### Computed maximum atomic spin moment, volume per atom and density for crystals of four elements

This table gathers maximum atomic spin moment, volume per atom and density for 16 crystals of four elements. All of them came from PBEsol calculations run in VASP.

| crystal | structure | max. spin moment of an atom (μB) | volume per atom (Å³) | density (g/cm³) |
|---|---|---|---|---|
| KVSO | Pmm2 | 1.8 | 20.604 | 2.783 |
| Mn2CoNiSi2 | P-6m2 | 2.1 | 10.952 | 7.169 |
| Co6Ni2SiGe3 | P3m1 | 0.1 | 10.980 | 9.036 |
| Sr2CoCuO6 | P4/mmm | 1.9 | 11.038 | 5.923 |
| LaZnCo2Ni2 | Ama2 | 1.1 | 14.236 | 8.545 |
| MnCoNi5Cu | Pmmm | 2.9 | 10.664 | 9.166 |
| Sr2NbFeO6 | P4/mmm | 2.9 | 12.154 | 5.738 |
| CdCu2SnO4 | Imm2 | 0.4 | 15.378 | 5.699 |
| HfTi2MoO8 | Cmm2 | 1.3 | 11.071 | 6.226 |
| Al2FeCo4Mo | R-3m | 2.8 | 11.774 | 7.784 |
| BaCaMn2Bi4 | P4mm | 3.6 | 28.411 | 8.206 |
| Ba2SrRuO6 | R-3 | 1.2 | 15.237 | 6.096 |
| ZrHf2V2Se10 | R3m | 1.8 | 21.086 | 7.034 |
| MnSbS2Br | C2/m | 4.3 | 21.958 | 4.851 |
| Co3Pd3Si2Ge | P-6 | 0.5 | 12.535 | 9.197 |
| ScTiGa2O6 | R3 | 0.8 | 10.446 | 5.218 |

The largest maximum atomic spin moment belonged to MnSbS2Br (4.3 μB), the smallest to Co6Ni2SiGe3 (0.1 μB). There was no obvious pattern connecting the maximum atomic spin moment to the volume per atom in this set.

These results did not reveal which crystals could be made in practice. Some of them existed only on paper.